Results for films that contain gallium: band gap and ionisation energy

Calculated band gap and ionisation energy for 15 films that contain gallium are given in the table. The calculations used HSE06@PBE as implemented in GPAW. The crystal structures had been relaxed with PBE before these calculations.

\begin{tabular}{lrrrr}
\hline
crystal & crystal structure & film & band gap (eV) & ionisation energy (eV) \\
\hline
GaAlSb2(11-20) & R3m & 8.8 Å & 1.235 & 5.0 \\
Ga2SbAs(110) & – & 9 Å, As at the surface & 0.988 & 5.0 \\
GaAlAs2(11-20) & R3m & 8.1 Å & 1.741 & 5.5 \\
Ga3AsP2(010) & Imm2 & 11.8 Å & 1.655 & 5.5 \\
Ga2AsP(11-20) & R3m & 6.0 Å & 1.008 & 5.6 \\
GaInAsP(11-20) & P3m1 & 8.3 Å & 1.964 & 5.6 \\
Al3GaAs3P(010) & Cm & 10.0 Å & 1.506 & 5.7 \\
AlGaSbP(11-20) & R3m & 4.1 Å & 2.316 & 5.7 \\
AlGaIn2P4(11-20) & P3m1 & 8.1 Å & 2.437 & 5.9 \\
Al5Ga3In2N10(11-20) & – & 8 Å, In at the surface & 2.327 & 6.0 \\
Ga3InP4(11-20) & P3m1 & 5.9 Å & 1.789 & 6.0 \\
AlGa2In3N6(10-10) & P31m & 5.1 Å & 1.571 & 6.1 \\
Ga2InP3(110) & Cmc2\_1 & 3.9 Å & 2.914 & 6.1 \\
GaInP2(100) & Pmn2\_1 & 4.0 Å & 2.725 & 6.2 \\
GaN(110) & zinc blende & 11.3 Å & 2.588 & 6.6 \\
\hline
\end{tabular}

A mean ionisation energy of 5.2 eV is found for the 3 crystals that contain antimony, compared with 5.9 eV for the remainder. The band gap and the ionisation energy broadly rise together. Crystals with a larger band gap mostly also have a higher ionisation energy. Compare AlGaSbP(11-20) with AlGa2In3N6(10-10). The band gap is 2.316 eV for AlGaSbP(11-20) and 1.571 eV for AlGa2In3N6(10-10), so it is larger for AlGaSbP(11-20), yet the ionisation energy of AlGaSbP(11-20), 5.7 eV, is lower than the 6.1 eV of AlGa2In3N6(10-10).